This table collects the calculated gap between filled and empty levels and distance to the site's neighbours of 8 point defects in crystals that contain oxygen. The unnamed code serves for all calculations, which use r2SCAN+D3(BJ)-ATM.

```
crystal    crystal structure                      defect  gap between filled and empty levels (eV)  mean distance to neighbours (Å)
Ba3SnO                 Pm-3m   P-doped, cell of 35 atoms                                       0.0                           3.8016
ZrO2                  P2_1/c                      25% Lu                                       0.0                           2.2329
In2O3                   R-3c  Se-doped, cell of 40 atoms                                       0.0                           2.1686
Ba2LaRuO6                P-1   N-doped, cell of 40 atoms                                       0.5                           1.6657
HgO                     Pnma  Au-doped, cell of 32 atoms                                       0.5                           2.0360
LaTaO4                Cmc2_1  Nb-doped, cell of 24 atoms                                       3.7                           1.9890
LaClO                 P4/nmm   I-doped, cell of 48 atoms                                       4.4                           3.5773
YTaO4                   P2/c  Sc-doped, cell of 24 atoms                                       4.6                           2.3223
```

P-doped Ba3SnO has the largest distance to the site's neighbours in the table (3.8016 Å), and N-doped Ba2LaRuO6 has the smallest distance to the site's neighbours (1.6657 Å). The gap between filled and empty levels and the distance to the site's neighbours show no clear relation in this table.